Crystals that contain zinc compared by transverse speed of sound, elastic constant C13 and effective electron mass

We ran r2SCAN calculations in the unnamed plane-wave code for 12 crystals that contain zinc, and the table gives their transverse speed of sound, elastic constant C13 and effective electron mass.

| crystal | transverse speed of sound (km/s) | C13 (GPa) | electron mass (mₑ) |
|---|---|---|---|
| ZnSnO3 (R32) | 3.0 | 114.58 | 0.22 |
| Zn2Cd2SeS3 (P3m1) | 2.2 | 43.08 | 0.16 |
| MgZnSn2O6 (R3) | 3.3 | 92.08 | 0.27 |
| ZnHgS2 (P6_3mc) | 1.9 | 47.85 | 0.11 |
| ZnWN2 (P6_3/mmc) | 3.3 | 130.91 | 0.46 |
| Zn2SiSnO6 (R3) | 4.2 | 141.35 | 0.28 |
| MgZnGe2O6 (R3) | 4.0 | 91.91 | 0.30 |
| ZnGeAs2 (I-42d) | 2.9 | 50.12 | 0.04 |
| Zn2SiSnP4 (I-4) | 3.5 | 60.62 | 0.40 |
| ZnCd3Te2Se2 (P3m1) | 1.6 | 32.49 | 0.10 |
| ZnTe (R3m) | 2.1 | 26.05 | 0.11 |
| MgZn5Te5S (P3m1) | 2.1 | 28.36 | 0.22 |

No crystal here exceeds the transverse speed of sound of Zn2SiSnO6, which is 4.2 km/s, and none falls below that of ZnCd3Te2Se2, which is 1.6 km/s. The elastic constant C13 and the transverse speed of sound tend to rise together: a higher elastic constant C13 usually comes with a higher transverse speed of sound. An exception appears with ZnSnO3 (elastic constant C13 114.58 GPa, transverse speed of sound 3.0 km/s) and Zn2SiSnP4 (elastic constant C13 60.62 GPa, transverse speed of sound 3.5 km/s): the crystal with the higher elastic constant C13, ZnSnO3, has the lower transverse speed of sound. The 3 crystals that contain tellurium have a mean transverse speed of sound of 1.9 km/s. The others average 3.1 km/s.